Calculations with PET-OMAD-S, run in UPET, gave the longitudinal speed of sound and volume per atom of 10 crystals that contain chlorine, which are listed in the table.

| crystal | structure | longitudinal speed of sound (km/s) | volume per atom (Å³) |
|---|---|---|---|
| CsK3Cl4 | Pm-3m | 3.487 | 33.876 |
| K3AgCl4 | Pm-3m | 3.857 | 27.207 |
| Na4TlBrCl4 | R-3m | 3.368 | 24.630 |
| CsK3Pd2Cl8 | Fmmm | 2.785 | 30.489 |
| Na2BrCl | P4/mmm | 3.845 | 24.190 |
| Ca2NCl | R-3m | 6.316 | 18.418 |
| Ba5Br8Cl2 | P4/n | 2.880 | 34.053 |
| Ba2CuClO2 | R-3m | 3.670 | 24.489 |
| Cs3BrCl2 | P-3m1 | 2.613 | 35.136 |
| AlCl3 | R-3c | 5.587 | 20.019 |

Ca2NCl gave the highest longitudinal speed of sound of all the crystals listed (6.316 km/s), and Cs3BrCl2 gave the lowest longitudinal speed of sound (2.613 km/s). Crystals with a larger volume per atom mostly had a lower longitudinal speed of sound. Comparing K3AgCl4 with Ba2CuClO2 went against the tendency: the volume per atom of K3AgCl4 was larger (27.207 Å³ against 24.489 Å³), yet its longitudinal speed of sound was higher (3.857 km/s against 3.670 km/s). We compared the 3 crystals that contain caesium with the rest: their mean longitudinal speed of sound was 2.962 km/s, compared with 4.218 km/s for the others.